Single layers, ionisation energy, electron affinity and band gap

Computed with r2SCAN+D3(BJ) (VASP): ionisation energy, electron affinity and band gap for 21 single layers. The structures were relaxed with PBE+D3(BJ) beforehand.

\begin{tabular}{lrrr}
\hline
crystal & ionisation energy (eV) & electron affinity (eV) & band gap (eV) \\
\hline
SnO2 & 8.780 & 5.62 & 3.16 \\
LiBiCl4 & 7.762 & 4.45 & 3.31 \\
PbO & 4.938 & 2.13 & 2.81 \\
ZnCdCl4 & 8.233 & 3.45 & 4.78 \\
LaBiS2O & 5.282 & 4.15 & 1.13 \\
Sb4Te4SeS & 5.024 & 4.11 & 0.92 \\
SnSeS & 6.439 & 5.21 & 1.22 \\
SnPb3I8 & 6.191 & 3.63 & 2.56 \\
GeSn3Se8 & 6.168 & 5.52 & 0.65 \\
MgI2 & 6.670 & 2.43 & 4.24 \\
SnSe2 & 6.294 & 5.26 & 1.04 \\
Bi2TeSe2 & 6.165 & 4.63 & 1.53 \\
MgBr2 & 7.715 & 1.97 & 5.75 \\
CdGeI6 & 6.349 & 5.80 & 0.55 \\
InS & 6.698 & 4.33 & 2.37 \\
GaSe & 6.121 & 3.59 & 2.53 \\
Al2SeS & 6.313 & 3.92 & 2.40 \\
SnO & 5.713 & 2.32 & 3.39 \\
GaGeTe & 5.210 & 4.02 & 1.19 \\
Sn3Se2S4 & 6.451 & 5.18 & 1.27 \\
NdIO & 6.511 & 4.87 & 1.64 \\
\hline
\end{tabular}

A larger band gap usually goes with a smaller electron affinity. One exception is SnO2. Its band gap is larger than that of Sb4Te4SeS (3.16 eV vs 0.92 eV), but its electron affinity is larger (5.62 eV vs 4.11 eV). The band gap ranges from 0.55 eV for CdGeI6 to 5.75 eV for MgBr2.